This entry records calculated ionisation energy and band gap for 8 films that contain oxygen. All values were obtained with PBE as implemented in the unnamed plane-wave code.

| crystal | crystal structure | film | ionisation energy (eV) | band gap (eV) |
|---|---|---|---|---|
| Sr2HfSnO6(100) | I4/m | 8.7 Å | 5.927 | 2.5 |
| MoPbO4(001) | I4_1/a | 12.3 Å | 7.225 | 2.8 |
| HfO2(100) | P4_2/nmc | 7.2 Å | 5.936 | 3.8 |
| TaNO(010) | P2_1/c | 5.1 Å | 3.312 | 0.7 |
| LiTaO3(11-20) | R3c | 10.4 Å | 6.647 | 3.5 |
| Mg2ZnO3(001) | Immm | 13.6 Å | 4.386 | 1.4 |
| MgZn3Cd2O6(10-10) | – | 10 Å, Cd at the surface | 5.772 | 1.1 |
| La2ScFeO6(11-20) | P-6m2 | 3.8 Å | 3.382 | 0.4 |

On the whole, the ionisation energy is higher where the band gap is larger, though the tendency is not strict. Comparing HfO2(100) with MoPbO4(001) gives a counterexample. The band gap is larger for HfO2(100) (3.8 eV against 2.8 eV), while the ionisation energy is lower (5.936 eV against 7.225 eV). HfO2(100) shows the largest band gap, 3.8 eV, whereas La2ScFeO6(11-20) shows the smallest, 0.4 eV.